Below are 11 crystals that contain aluminium with their minimum direct gaps, calculated with G0W0@PBE using VASP. The crystal structures were relaxed beforehand with PBEsol. No calculation was needed for the mean atomic mass. It is fixed by each formula.

```
crystal      structure  minimum direct gap (eV)  mean atomic mass (u)
Al2O3             C2/c                      7.4                  20.4
KAlO2            Fd-3m                      5.3                  24.5
GaAlN2          Pmc2_1                      4.4                  31.2
SrZrAl2O6          R32                      5.3                  32.9
Sc2AlInN4         Pmmm                      1.9                  36.0
AlGa3P4           P3m1                      2.3                  45.0
Al2GaInP4         P3m1                      1.9                  45.3
Al3InAs2P2       P-4m2                      1.9                  50.9
Al2Ga2As3P          Cm                      1.9                  56.1
Al2Ga2SbAs3       Fmm2                      1.4                  67.5
Al3InSbAs3          Cm                      1.5                  67.8
```

The range of minimum direct gap runs from 1.4 eV for Al2Ga2SbAs3 up to 7.4 eV for Al2O3. Crystals with a larger minimum direct gap tend to have a lower mean atomic mass. SrZrAl2O6 and GaAlN2 run the other way. The minimum direct gap of SrZrAl2O6, at 5.3 eV, is larger than the 4.4 eV of GaAlN2, yet the mean atomic mass of SrZrAl2O6 is higher, at 32.9 u against 31.2 u. The mean minimum direct gap is 6.0 eV among the 3 crystals that contain oxygen and 2.1 eV among the others.